Crystals of space group Pmm2 that contain sulfur: band gap, effective electron mass and lattice parameter a

The following table collects calculated band gap, effective electron mass and lattice parameter a for 7 crystals of space group Pmm2 that contain sulfur. We obtain them with LDA in VASP 6.6.1. The mean atomic mass in the table follows from the formula rather than from the calculations.

```json
[
  {"crystal": "Be2Cd2SeS3", "band gap (eV)": 1.4, "mean atomic mass (u)": 52.25, "electron mass (mₑ)": 0.20, "a (Å)": 3.691},
  {"crystal": "BeCdSeS", "band gap (eV)": 1.5, "mean atomic mass (u)": 58.11, "electron mass (mₑ)": 0.19, "a (Å)": 3.717},
  {"crystal": "Zn2Cd2SeS3", "band gap (eV)": 1.0, "mean atomic mass (u)": 66.34, "electron mass (mₑ)": 0.12, "a (Å)": 3.927},
  {"crystal": "Mg2Cd2SeS3", "band gap (eV)": 1.6, "mean atomic mass (u)": 56.07, "electron mass (mₑ)": 0.17, "a (Å)": 4.083},
  {"crystal": "Mg2Hg2Te2SeS", "band gap (eV)": 0.4, "mean atomic mass (u)": 102.00, "electron mass (mₑ)": 0.07, "a (Å)": 4.364},
  {"crystal": "Cd4Te2SeS", "band gap (eV)": 0.4, "mean atomic mass (u)": 101.98, "electron mass (mₑ)": 0.05, "a (Å)": 4.365},
  {"crystal": "Cd4Te3S", "band gap (eV)": 0.4, "mean atomic mass (u)": 108.06, "electron mass (mₑ)": 0.05, "a (Å)": 4.431}
]
```

Crystals that contain tellurium, 3 in this table, reach a mean band gap of 0.4 eV, while the others average 1.4 eV. The band gap and the mean atomic mass tend to move in opposite directions: a larger band gap usually comes with a lower mean atomic mass. BeCdSeS runs against this tendency: its band gap is larger than that of Be2Cd2SeS3 (1.5 eV against 1.4 eV), yet its mean atomic mass is higher (58.11 u against 52.25 u).